## Crystals that contain aluminium: density, Fermi velocity, longitudinal speed of sound and mean nearest-neighbour distance

Here we compare 6 crystals that contain aluminium by their density, Fermi velocity, longitudinal speed of sound and mean nearest-neighbour distance. All values come from calculations with optB86b-vdW in VASP 6.6.1.

```json
[
  {"crystal": "Al2RhOs", "structure": "Heusler", "density (g/cm³)": 10.696, "mean Fermi velocity (×10⁵ m/s)": 8.2, "longitudinal speed of sound (km/s)": 6.06, "mean nearest-neighbour distance (Å)": 2.60},
  {"crystal": "Al2Ru", "structure": "antifluorite", "density (g/cm³)": 5.159, "mean Fermi velocity (×10⁵ m/s)": 7.7, "longitudinal speed of sound (km/s)": 5.98, "mean nearest-neighbour distance (Å)": 2.53},
  {"crystal": "LiAl2Rh", "structure": "Heusler", "density (g/cm³)": 4.998, "mean Fermi velocity (×10⁵ m/s)": 8.2, "longitudinal speed of sound (km/s)": 6.39, "mean nearest-neighbour distance (Å)": 2.60},
  {"crystal": "Al2Ni", "structure": "antifluorite", "density (g/cm³)": 4.132, "mean Fermi velocity (×10⁵ m/s)": 9.0, "longitudinal speed of sound (km/s)": 6.71, "mean nearest-neighbour distance (Å)": 2.45},
  {"crystal": "Al2Cu", "structure": "antifluorite", "density (g/cm³)": 4.084, "mean Fermi velocity (×10⁵ m/s)": 11.4, "longitudinal speed of sound (km/s)": 6.50, "mean nearest-neighbour distance (Å)": 2.49},
  {"crystal": "LiAl", "structure": "Fd-3m", "density (g/cm³)": 1.754, "mean Fermi velocity (×10⁵ m/s)": 5.3, "longitudinal speed of sound (km/s)": 7.32, "mean nearest-neighbour distance (Å)": 2.75}
]
```

The longitudinal speed of sound ranges from 5.98 km/s for Al2Ru to 7.32 km/s for LiAl. The longitudinal speed of sound and the density tend to move in opposite directions: a higher longitudinal speed of sound usually comes with a lower density. The tendency does not hold for Al2RhOs and Al2Ru. Although Al2RhOs has a higher longitudinal speed of sound (6.06 km/s against 5.98 km/s), its density is higher than that of Al2Ru (10.696 g/cm³ against 5.159 g/cm³).